# Band gap and volume per atom of crystals that contain aluminium

For 9 crystals that contain aluminium, the band gap and volume per atom were calculated with revPBE+D3 in GPAW 26.7.0. The results are listed in the table below. The mean atomic masses are determined by the formulas, not by the calculations.

| crystal | structure | band gap (eV) | mean atomic mass (u) | volume per atom (Å³) |
|---|---|---|---|---|
| AlN | wurtzite | 4.2 | 20.5 | 10.53 |
| AlB3P4 | P-43m | 1.0 | 22.9 | 13.84 |
| AlBP2 | P-4m2 | 0.7 | 24.9 | 15.85 |
| Al3BP4 | P-43m | 1.1 | 27.0 | 18.11 |
| AlP | zinc blende | 1.7 | 29.0 | 20.53 |
| GaAlN2 | Pmc2_1 | 2.9 | 31.2 | 11.22 |
| GaAlP2 | Pmc2_1 | 1.5 | 39.7 | 20.75 |
| GaAlAs2 | Pmc2_1 | 1.0 | 61.6 | 23.31 |
| AlInAsP | R3m | 0.8 | 61.9 | 24.27 |

Sorted by volume per atom, the crystals fall roughly into the same order by mean atomic mass. A larger volume per atom usually comes with a higher mean atomic mass. Compare AlBP2 (volume per atom 15.85 Å³, mean atomic mass 24.9 u) with GaAlN2 (volume per atom 11.22 Å³, mean atomic mass 31.2 u). The volume per atom is larger for AlBP2, but the mean atomic mass is lower, contrary to the tendency. The members of the series GaAlN2 11.22 Å³, GaAlP2 20.75 Å³, GaAlAs2 23.31 Å³ differ in a single element, taken from successive periods of one group. The volume per atom grows from each member to the next.